For 8 films with (001) faces, the ionisation energy, minimum direct gap and electron affinity were calculated with vdW-DF-C09 in SIESTA 5.4.2, and the results are collected in the following table. The geometries had been obtained in advance by relaxation with PBE.

| crystal | crystal structure | film | ionisation energy (eV) | minimum direct gap (eV) | electron affinity (eV) |
|---|---|---|---|---|---|
| TaNO(001) | P2_1/c | 10.3 Å | 6.836 | 1.8 | 5.053 |
| SiGeO4(001) | P2/c | 9.3 Å | 7.398 | 3.0 | 4.431 |
| Mg3Si3S2O7(001) | – | 7 Å, S at the surface | 5.971 | 1.6 | 4.362 |
| Mg3Si3Se2O7(001) | – | 7 Å, Se at the surface | 4.983 | 1.0 | 4.025 |
| MgSiO3(001) | – | 7 Å, O at the surface | 6.745 | 3.2 | 3.540 |
| HfO2(001) | rutile | 19.4 Å | 5.512 | 3.6 | 1.889 |
| ZrTiO4(001) | P2_1 | 5.1 Å | 4.399 | 2.8 | 1.761 |
| NaLuO2(001) | I4_1/amd | 10.1 Å | 4.218 | 3.1 | 1.104 |

The values of the electron affinity extend from 1.104 eV, obtained for NaLuO2(001), up to 5.053 eV, obtained for TaNO(001). The ionisation energy tends to be higher where the electron affinity is larger. The tendency does not hold for TaNO(001) and SiGeO4(001). Here TaNO(001) has the larger electron affinity (5.053 eV, against 4.431 eV for SiGeO4(001)), but its ionisation energy, 6.836 eV, is lower than the 7.398 eV found for SiGeO4(001).